**Substitution energy and gap between filled and empty levels, calculated for point defects in crystals that contain nickel**

For each of 6 point defects in crystals that contain nickel, the table gives the substitution energy and gap between filled and empty levels as calculated with PBEsol in Quantum ESPRESSO.

| crystal | crystal structure | defect | substitution energy (eV) | gap between filled and empty levels (eV) |
|---|---|---|---|---|
| NiO | R-3m | Cd-doped, cell of 28 atoms | 0.0 | 0.5 |
| Ni2SiO4 | spinel | Ge-doped, cell of 28 atoms | 3.0 | 0.5 |
| YNbNi2Sn2 | R3m | Ca-doped, cell of 24 atoms | 1.2 | 0.0 |
| YNiBi | half-Heusler | Se-doped, cell of 24 atoms | −0.1 | 0.0 |
| NiSb2O4 | P4_2/mbc | Ge-doped, cell of 28 atoms | 0.2 | 0.0 |
| CsRbNiF6 | F-43m | K-doped, cell of 36 atoms | 0.1 | 1.8 |

Sorting by substitution energy does not bring the gap between filled and empty levels into any clear order.